What follows is a table of volume per atom and density for 11 crystals of three elements, computed with PBE in VASP 6.6.1.

```
crystal   structure  volume per atom (Å³)  density (g/cm³)
K3TeH          P6mm                 55.22              1.5
Mg3ZnTe4         P1                 33.52              4.0
Sr4GeN4         P-1                 18.63              4.7
SrAl3O2        P6mm                 19.73              2.8
GaAl3N4       P-4m2                 10.91              3.9
RbDyH4         Cmmm                 17.33              4.0
ScAl2As3      P-62m                 19.55              4.6
Hf3AlN4      I4/mmm                 11.07             11.6
SiTe2S6       Fm-3m                 19.27              4.6
Na4AlO        F-43m                 23.87              1.6
RbZr2Si3     P6/mmm                 37.03              2.6
```

For GaAl3N4 the volume per atom is 10.91 Å³, the smallest in the set, whereas K3TeH reaches 55.22 Å³, the largest. In general, a higher density goes with a smaller volume per atom in this table. ScAl2As3 goes against this: its density is higher than that of GaAl3N4 (4.6 g/cm³ against 3.9 g/cm³), yet its volume per atom is larger, 19.55 Å³ against 10.91 Å³. The reason ScAl2As3 is denser than GaAl3N4 despite its larger volume per atom is the mean atomic mass, 53.95 u for ScAl2As3 against 25.84 u for GaAl3N4. Since density is that mass divided by the volume per atom, this difference outweighs the larger volume. For the 3 entries that contain tellurium, the mean volume per atom comes to 36.00 Å³. The remaining crystals average 19.77 Å³.